Table of longitudinal speed of sound, maximum zone-centre phonon frequency without LO shift and bulk modulus for crystals that contain indium

UPET calculations with PET-OMat-S gave the longitudinal speed of sound, maximum zone-centre phonon frequency without LO shift and bulk modulus of the 8 crystals that contain indium tabulated below.

| crystal | structure | longitudinal speed of sound (km/s) | max. phonon at Γ, no LO shift (cm⁻¹) | bulk modulus (GPa) |
|---|---|---|---|---|
| Al3In2Bi5 | R3m | 2.997 | 270.7 | 34 |
| La2GaIn | P4/mmm | 3.357 | 110.2 | 49 |
| InCu4Bi | F-43m | 3.459 | 226.2 | 90 |
| InS | rock salt | 3.804 | 112.9 | 53 |
| AlGaIn2Sb3As | Cm | 3.863 | 310.5 | 44 |
| AlIn5As3N3 | P3m1 | 4.381 | 505.7 | 71 |
| YAlIn2N4 | Cm | 5.954 | 620.9 | 126 |
| AlInB2N4 | Pm | 8.015 | 1134.7 | 176 |

The bulk modulus mostly follows the longitudinal speed of sound, being higher in crystals whose longitudinal speed of sound is higher. Against this, AlGaIn2Sb3As has a higher longitudinal speed of sound than InCu4Bi (3.863 km/s against 3.459 km/s) but a lower bulk modulus (44 GPa against 90 GPa). Of the crystals, 3 contain nitrogen. Their mean bulk modulus is 124 GPa, against 54 GPa for the rest.